# Fermi velocity, density of states near the Fermi level and mean nearest-neighbour distance of crystals of space group Pmmm

This table collects Fermi velocity, density of states near the Fermi level and mean nearest-neighbour distance for 11 crystals of space group Pmmm, each calculated with LDA in VASP 6.6.1.

\begin{tabular}{lrrr}
\hline
crystal & mean Fermi velocity (×10⁵ m/s) & DOS within 0.2 eV of the Fermi level (states/eV per atom) & mean nearest-neighbour distance (Å) \\
\hline
TaNbMo2 & 7.26 & 0.616 & 2.729 \\
RhIrWMo & 7.17 & 0.491 & 2.723 \\
TiMoSi2 & 5.01 & 0.519 & 2.536 \\
PtIrWMo & 4.92 & 0.608 & 2.711 \\
VMoSi2 & 4.90 & 0.691 & 2.486 \\
TiNbGa2 & 4.68 & 0.504 & 2.729 \\
NbCoRuMo & 4.63 & 1.039 & 2.649 \\
NiPtMo2 & 3.65 & 0.799 & 2.548 \\
CuPt3 & 2.77 & 1.319 & 2.659 \\
Fe2CoNi & 2.02 & 1.631 & 2.387 \\
Ni3Au & 2.01 & 1.517 & 2.430 \\
\hline
\end{tabular}

On the whole, mean nearest-neighbour distance runs against density of states near the Fermi level: where the density of states near the Fermi level is higher, the mean nearest-neighbour distance tends to be smaller. Compare CuPt3 with TiMoSi2. CuPt3 has the higher density of states near the Fermi level, 1.319 states/eV per atom against 0.519 states/eV per atom, and still its mean nearest-neighbour distance of 2.659 Å is larger than the 2.536 Å of TiMoSi2.